For 13 crystals of space group P3m1, the minimum direct gaps were calculated with PBE using Quantum ESPRESSO, and the results are given below. Before these calculations, all structures had been relaxed with PBE+D3(BJ). The mean atomic mass is not a calculated result but follows from the formula.

| crystal | mean atomic mass (u) | minimum direct gap (eV) |
|---|---|---|
| WMoTeSe3 | 107.38 | 0.950 |
| Hf5Se8S2 | 105.89 | 1.242 |
| HfSnSe3S | 94.36 | 1.225 |
| In8Te2Se3S3 | 94.18 | 0.179 |
| In4Se3S | 91.03 | 0.402 |
| Hf3SeS5 | 86.08 | 1.410 |
| SnSeS | 76.58 | 1.193 |
| Mo4TeSe3S4 | 73.05 | 0.521 |
| Ga8Te2Se3S3 | 71.63 | 0.255 |
| ZrSeS | 67.42 | 1.202 |
| Sn3SeS5 | 66.16 | 1.187 |
| Al8Te2Se3S3 | 50.26 | 1.185 |
| Al4Se3S | 47.11 | 2.178 |

Sorting the crystals by minimum direct gap reveals no clear pattern in the mean atomic mass. The minimum direct gap hardly differs between HfSnSe3S (1.225 eV) and ZrSeS (1.202 eV), while the mean atomic mass does: 94.36 u against 67.42 u. Calculations of this kind do not show whether all of these crystals can be made. Some exist only on paper.